Computed values of lattice parameter c, mean nearest-neighbour distance and shear modulus for crystals of space group R-3 that contain selenium

The table below lists the lattice parameter c, mean nearest-neighbour distance and shear modulus of 7 crystals of space group R-3 that contain selenium, calculated with rVV10 in the unnamed code.

| crystal | c (Å) | mean nearest-neighbour distance (Å) | shear modulus (GPa) |
|---|---|---|---|
| CdAsSe3 | 20.2952 | 2.47 | 14.2 |
| MgAsSe3 | 20.3404 | 2.46 | 16.3 |
| ZnSiSe3 | 18.8749 | 2.44 | 16.7 |
| CdPSe3 | 20.0162 | 2.36 | 15.5 |
| NiPt2Se6 | 15.2763 | 2.49 | 29.4 |
| Ni2PtSe6 | 15.1345 | 2.46 | 27.4 |
| ScSiSe3 | 19.9394 | 2.40 | 19.0 |

MgAsSe3 shows the largest lattice parameter c, 20.3404 Å, whereas Ni2PtSe6 shows the smallest, 15.1345 Å. On the whole, the lattice parameter c is smaller where the shear modulus is higher, though the tendency is not strict. MgAsSe3 and CdAsSe3 run against this tendency. MgAsSe3 has the higher shear modulus of the two (16.3 GPa against 14.2 GPa), yet its lattice parameter c is larger (20.3404 Å against 20.2952 Å).